## Exercise: comparing volume per atom and minimum optical phonon frequency across crystals of space group Cm

Let us work through a set of 9 crystals of space group Cm. Their volume per atom and minimum optical phonon frequency were calculated with UPET 0.3.1 at the PET-MAD-S 1.6+D3(BJ) level and are listed below.

\begin{tabular}{lrr}
\hline
crystal & volume per atom (Å³) & min. optical phonon at Γ (cm⁻¹) \\
\hline
Sc2GaIn3N6 & 11.50 & 69.05 \\
TiMo3Se2S6 & 18.70 & 122.43 \\
VInN2Cl2 & 18.95 & 82.46 \\
SbP5 & 21.36 & 77.89 \\
AlIn2As2P & 25.17 & 63.18 \\
Cd6TeSe2S3 & 27.51 & 25.85 \\
In3Se2S & 28.31 & 37.86 \\
GaIn5Sb4P2 & 30.17 & 31.81 \\
Bi2Sb4Te7Se2 & 32.20 & 36.81 \\
\hline
\end{tabular}

Reading down the volume per atom column, Bi2Sb4Te7Se2 has the largest value at 32.20 Å³, and Sc2GaIn3N6 has the smallest at 11.50 Å³. Comparing the columns, crystals with a larger volume per atom mostly have a lower minimum optical phonon frequency. A departure from this is found for VInN2Cl2 and Sc2GaIn3N6. Although the volume per atom of VInN2Cl2 is larger (18.95 Å³ versus 11.50 Å³), its minimum optical phonon frequency is higher (82.46 cm⁻¹ versus 69.05 cm⁻¹).